### Calculated mean nearest-neighbour distance, work function and surface energy of films with (11-20) faces

For 7 films with (11-20) faces, the following table gives the mean nearest-neighbour distance, work function and surface energy. All values were calculated with PBEsol, using SIESTA 5.4.2.

```
crystal         crystal structure   film  mean nearest-neighbour distance (Å)  work function (eV)  surface energy (J/m²)
Y(11-20)                      hcp  9.0 Å                                 3.42                 2.2                    1.3
GePb2C(11-20)                 R3m  8.2 Å                                 2.31                 3.7                    0.1
Bi(11-20)                    R-3m  9.2 Å                                 3.05                 3.9                    0.4
FeCoNi(11-20)                P3m1  6.1 Å                                 2.36                 4.0                    3.1
CaIn2P2(11-20)           P6_3/mmc  6.0 Å                                 2.58                 4.0                    1.0
Ga2SbAs(11-20)                R3m  6.3 Å                                 2.52                 4.7                    0.6
NiTeSe(11-20)                P3m1  5.6 Å                                 2.39                 4.9                    0.9
```

The highest surface energy in the table belongs to FeCoNi(11-20), at 3.1 J/m², and the lowest to GePb2C(11-20), at 0.1 J/m². There is no obvious connection here between mean nearest-neighbour distance and surface energy. With a mean nearest-neighbour distance of 2.36 Å, FeCoNi(11-20) is very close to NiTeSe(11-20), at 2.39 Å. The surface energy is another matter: 3.1 J/m² for FeCoNi(11-20), 0.9 J/m² for NiTeSe(11-20).